The table below lists 14 films that contain carbon with their surface energy and ionisation energy, all calculated with PBE in Quantum ESPRESSO 7.5.

| crystal | crystal structure | film | surface energy (J/m²) | ionisation energy (eV) |
|---|---|---|---|---|
| SiPbC2(11-20) | R3m | 6.8 Å | 0.282 | 3.8 |
| Si3Pb2C5(100) | C2 | 3.7 Å | 1.256 | 4.0 |
| Ge3C(11-20) | R3m | 7.3 Å | 0.564 | 4.2 |
| SiGe2C(11-20) | P3m1 | 3.6 Å | 0.484 | 4.4 |
| SrCO3(001) | Pnma | 12.7 Å | 0.558 | 4.5 |
| SiSn2C(11-20) | P3m1 | 3.9 Å | 0.493 | 4.5 |
| SnGeSiC(11-20) | P3m1 | 3.7 Å | 0.692 | 4.7 |
| Tl2CO(11-20) | P3m1 | 3.8 Å | 0.435 | 5.2 |
| LiBC5(010) | Amm2 | 7.6 Å | 3.158 | 5.3 |
| Si5PbC6(10-10) | P31m | 9.6 Å | 2.296 | 5.8 |
| Li2CO3(001) | C2/c | 8.7 Å | 0.170 | 6.0 |
| Si2CN4(100) | Aea2 | 11.1 Å | 1.205 | 6.6 |
| SiCO4(110) | C222_1 | 4.5 Å | 0.421 | 8.5 |
| CO2(001) | P4_12_12 | 8.5 Å | -0.746 | 9.1 |

The ionisation energy does not follow the surface energy in any obvious way here. The highest surface energy in the table belongs to LiBC5(010) (3.158 J/m²), and the lowest to CO2(001) (-0.746 J/m²).